For 9 boron-doped crystals, the change in volume per atom, substitution energy and density of states near the Fermi level were calculated with r2SCAN using the unnamed code, and the results are given below.

```
crystal,crystal structure,defect,change in volume (%),substitution energy (eV),DOS within 0.4 eV of the Fermi level (states/eV per atom)
Mo6C5,C2/m,"B-doped, cell of 33 atoms",0.5,-0.6,0.55
Nb5C2N3,P-6m2,"B-doped, cell of 40 atoms",0.6,1.5,0.44
NbO,Pm-3m,"B-doped, cell of 24 atoms",1.7,5.9,0.29
ZrTi2C3,P-3m1,"B-doped, cell of 24 atoms",0.9,1.4,0.17
Cr23C6,Fm-3m,"B-doped, cell of 29 atoms",0.7,-0.2,0.78
TaN,WC type,"B-doped, cell of 36 atoms",0.9,3.3,0.27
Zr4HfC2N3,Cm,"B-doped, cell of 30 atoms",0.8,1.0,0.24
TaWC,P3m1,"B-doped, cell of 27 atoms",0.4,-0.1,0.33
Hf2CN,C2/m,"B-doped, cell of 32 atoms",0.7,0.9,0.21
```

The largest change in volume per atom in the table belongs to B-doped NbO (1.7 %), the smallest to B-doped TaWC (0.4 %). Where the substitution energy is higher, the change in volume per atom is usually larger too. Against this tendency, B-doped Nb5C2N3 combines a higher substitution energy than B-doped Zr4HfC2N3 (1.5 eV against 1.0 eV) with a change in volume per atom that is smaller (0.6 % against 0.8 %). Defect energies are for neutral defects, with atoms exchanged with the pure elements.